Volume per atom, effective electron mass and density of crystals that contain nitrogen

This table summarises the volume per atom, effective electron mass and density of 14 crystals that contain nitrogen. The values are not measured but were calculated with PBEsol in VASP 6.6.1.

| crystal | structure | volume per atom (Å³) | electron mass (mₑ) | density (g/cm³) |
|---|---|---|---|---|
| B4P3N | P6_3mc | 10.0 | 0.39 | 3.1 |
| AlB2N3 | I-4m2 | 7.3 | 0.43 | 3.4 |
| TiSiGeN4 | Pm | 12.2 | 1.34 | 4.0 |
| Sc3Al3Ga2N8 | Cmm2 | 12.1 | 0.46 | 4.0 |
| Al7GaN8 | P4/mmm | 8.4 | 0.68 | 4.6 |
| Si3Sn3N8 | Pm | 13.2 | 0.29 | 5.0 |
| Sc3GaN4 | P2_1/m | 10.8 | 0.31 | 5.0 |
| Y3ScAl2N6 | Pmmm | 12.2 | 0.20 | 5.1 |
| AlGa4BN6 | P3m1 | 10.3 | 0.26 | 5.4 |
| YAlGaInN4 | Cm | 13.7 | 0.19 | 5.4 |
| GeSn2N4 | P2_1/m | 15.1 | 0.13 | 5.7 |
| AlIn2N3 | Cm | 13.7 | 0.09 | 6.0 |
| YSc2In2N5 | C2/c | 12.4 | 0.70 | 6.4 |
| Au4BrN | P-43m | 22.1 | 0.48 | 11.1 |

In general, the density increases with the volume per atom, although the correspondence is not strict. TiSiGeN4 departs from this trend. Its volume per atom is larger than that of AlGa4BN6 (12.2 Å³ against 10.3 Å³), yet its density is lower (4.0 g/cm³ against 5.4 g/cm³). Two quantities determine the density: the mean atomic mass and the volume per atom. The former divided by the latter, in u and Å³, and multiplied by 1.6605, gives the density in g/cm³. Separating out the 3 crystals that contain boron gives a mean volume per atom of 9.2 Å³ for this group and 13.3 Å³ for the others. At the extremes of the table are Au4BrN, whose volume per atom of 22.1 Å³ is the largest volume per atom listed, and AlB2N3, whose volume per atom of 7.3 Å³ is the smallest volume per atom.

A calculation of this type says nothing about whether a given crystal can be made, and some of those listed here exist only on paper.